Calculated minimum direct gap and formation energy of crystals of space group R3m that contain sulfur

The minimum direct gap and formation energy of the 16 crystals of space group R3m that contain sulfur in the following table are calculated values, obtained with PBEsol as implemented in VASP. Unlike the other columns, the mean atomic mass is derived from the formula rather than calculated.

| crystal | minimum direct gap (eV) | mean atomic mass (u) | formation energy (eV/atom) |
|---|---|---|---|
| MgZn4SeS4 | 1.623 | 49.30 | -0.890 |
| Zn3Hg2S5 | 0.306 | 75.76 | -0.522 |
| CsS3Br | 1.450 | 61.80 | -0.411 |
| MgZn3S4 | 2.191 | 43.59 | -0.952 |
| ScAgSeS | 1.376 | 65.96 | -1.120 |
| CsS3Cl | 1.764 | 52.91 | -0.398 |
| ZrSnS3 | 1.394 | 61.22 | -1.005 |
| Mg4CdS5 | 2.226 | 36.99 | -1.252 |
| Zn5SeS4 | 1.554 | 53.41 | -0.776 |
| Mg2Pb3SeS4 | 0.672 | 87.74 | -0.848 |
| CsS3F | 1.740 | 49.62 | -0.657 |
| Zn4Se3S | 1.297 | 66.31 | -0.694 |
| Mg4Se3S | 2.540 | 45.77 | -1.258 |
| Mg5Zn3S8 | 1.194 | 35.88 | -1.126 |
| CuAsS2 | 0.967 | 50.65 | -0.055 |
| ScCdSbS | 0.370 | 77.80 | -0.551 |

The mean atomic mass and the minimum direct gap tend to move in opposite directions: where the mean atomic mass is higher, the minimum direct gap is mostly smaller. This is not without exceptions. CsS3Cl, whose mean atomic mass of 52.91 u is higher than that of Mg5Zn3S8 (35.88 u), has a minimum direct gap of 1.764 eV, which is larger than the 1.194 eV of Mg5Zn3S8. The series CsS3F 1.740 eV, CsS3Cl 1.764 eV, CsS3Br 1.450 eV shows no steady trend in the minimum direct gap down the group.